Calculated band gap, electron affinity and ionisation energy of films that contain titanium

So far, 6 films that contain titanium have been calculated with HSE03 in VASP, and their band gap, electron affinity and ionisation energy are listed in the table. Before these calculations, all structures were relaxed with PBE.

| crystal | crystal structure | film | band gap (eV) | electron affinity (eV) | ionisation energy (eV) |
|---|---|---|---|---|---|
| TiGeO4(010) | Cmmm | 16.3 Å | 2.3 | 6.2 | 8.6 |
| TiS2(110) | Pca2_1 | 12.7 Å | 1.2 | 4.6 | 5.9 |
| TiO2(100) | Pbcn | 4.6 Å | 4.3 | 4.5 | 8.8 |
| HfTiO4(100) | I-4m2 | 7.8 Å | 4.2 | 3.5 | 7.8 |
| ZrTiO4(100) | I-4m2 | 7.8 Å | 4.2 | 3.5 | 7.7 |
| TiSiC2(11-20) | P3m1 | 8.1 Å | 1.6 | 3.0 | 4.6 |

- Where the band gap is larger, the ionisation energy is usually higher too.
- Against this trend, ZrTiO4(100) has a larger band gap than TiGeO4(010) (4.2 eV and 2.3 eV), but its ionisation energy of 7.7 eV is lower than the 8.6 eV of TiGeO4(010).
- At 8.8 eV, the ionisation energy of TiO2(100) is the highest in the set, while TiSiC2(11-20) comes lowest with 4.6 eV.